Computed volume per atom, band gap and density of selected crystals of space group P2/m

The 15 crystals of space group P2/m in the following table were each treated with SCAN in VASP, and the table shows the calculated volume per atom, band gap and density.

| crystal | volume per atom (Å³) | band gap (eV) | density (g/cm³) |
|---|---|---|---|
| LaYF6 | 16.0 | 7.7 | 4.430 |
| LaLuF6 | 15.3 | 7.5 | 5.819 |
| LaScF6 | 14.7 | 5.6 | 4.202 |
| LuYO3 | 13.0 | 4.6 | 7.941 |
| LaYO3 | 14.9 | 4.2 | 6.128 |
| BaSrZrHfO6 | 14.2 | 3.9 | 6.902 |
| Ca2Mg4Se3S3 | 20.7 | 3.1 | 3.420 |
| Hf3TiO8 | 11.8 | 2.7 | 8.346 |
| ScAl2InN4 | 10.1 | 2.3 | 5.553 |
| HfCrCuSe4 | 20.4 | 0.3 | 7.079 |
| HfTaNb2N4 | 10.8 | 0.0 | 11.530 |
| AlAgPt2Mo12 | 15.3 | 0.0 | 11.352 |
| NbMo3N4 | 10.2 | 0.0 | 8.886 |
| TiMo3N4 | 9.8 | 0.0 | 8.262 |
| AlCu2Pt | 12.8 | 0.0 | 11.322 |

There is a general tendency for the band gap to fall as the density rises: a higher density mostly goes with a smaller band gap. Compare LuYO3 with ScAl2InN4: LuYO3 has the higher density (7.941 g/cm³ against 5.553 g/cm³) but the larger band gap (4.6 eV against 2.3 eV).

LaLuF6 likewise does not follow the trend when set against Ca2Mg4Se3S3. Its density is higher (5.819 g/cm³ versus 3.420 g/cm³), whereas its band gap is larger (7.5 eV versus 3.1 eV). The density ranges from 3.420 g/cm³ for Ca2Mg4Se3S3 to 11.530 g/cm³ for HfTaNb2N4. The mean density is 4.817 g/cm³ among the 3 crystals that contain fluorine and 8.060 g/cm³ among the remainder.